## Point defects in crystals that contain palladium: maximum shift of a host atom, defect formation energy and density of states near the Fermi level

We calculated the maximum shift of a host atom, defect formation energy and density of states near the Fermi level of 15 point defects in crystals that contain palladium with r2SCAN, using VASP. The values are collected below.

```
crystal     crystal structure                                              defect  max. shift of a host atom (Å)  defect formation energy (eV)  DOS within 0.4 eV of the Fermi level (states/eV per atom)
PdPt7Si7Ge                 Pm   Ge-on-Pt antisite (site 3 of 5), cell of 32 atoms                          0.299                           3.4                                                      0.269
Pd6Si2Ge                P-62m         Pd vacancy (11-fold site), cell of 26 atoms                          0.164                           1.4                                                      0.220
FePdSi4                  R-3m                        Fe vacancy, cell of 23 atoms                          0.534                           1.3                                                      0.341
TlPd5As                P4/mmm  Tl-on-Pd antisite (12-fold site), cell of 28 atoms                          0.139                           1.8                                                      0.289
PdPtSi2                P2_1/m                        Pd vacancy, cell of 31 atoms                          0.268                           1.7                                                      0.243
Ag6AuPd                P4/mmm                 Au-on-Pd antisite, cell of 32 atoms                          0.021                           0.1                                                      0.238
MgPd                CsCl type                 Mg-on-Pd antisite, cell of 32 atoms                          0.105                           0.0                                                      0.349
Pd2As                   P-62m         Pd vacancy (11-fold site), cell of 26 atoms                          0.092                           0.0                                                      0.490
CoNiPdSi6                P3m1                 Pd-on-Ni antisite, cell of 36 atoms                          0.170                           0.7                                                      0.168
ZnPd6Pb                P4/mmm          Pd vacancy (site 2 of 2), cell of 31 atoms                          0.105                           1.0                                                      0.749
Al3Pd2                  P-3m1                    B interstitial, cell of 31 atoms                          0.264                           2.7                                                      0.244
PdRuSi4                  R-3m                        Pd vacancy, cell of 23 atoms                          0.546                           2.0                                                      0.336
Li2CdPd               Heusler                 Pd-on-Cd antisite, cell of 32 atoms                          0.124                          -0.2                                                      0.293
SrPd2AsP                 I4mm                  As-on-P antisite, cell of 25 atoms                          0.199                           0.1                                                      0.399
CaPd3O4                 Pm-3n                         O vacancy, cell of 31 atoms                          0.197                           3.4                                                      0.246
```

Crystals with a higher defect formation energy mostly have a larger maximum shift of a host atom as well. The O vacancy in CaPd3O4 and the Fe vacancy in FePdSi4 break the pattern. The O vacancy in CaPd3O4 has the higher defect formation energy, 3.4 eV to 1.3 eV, but its maximum shift of a host atom is smaller, 0.197 Å to 0.534 Å. Defect energies are given for neutral defects, with atoms exchanged with the pure elements.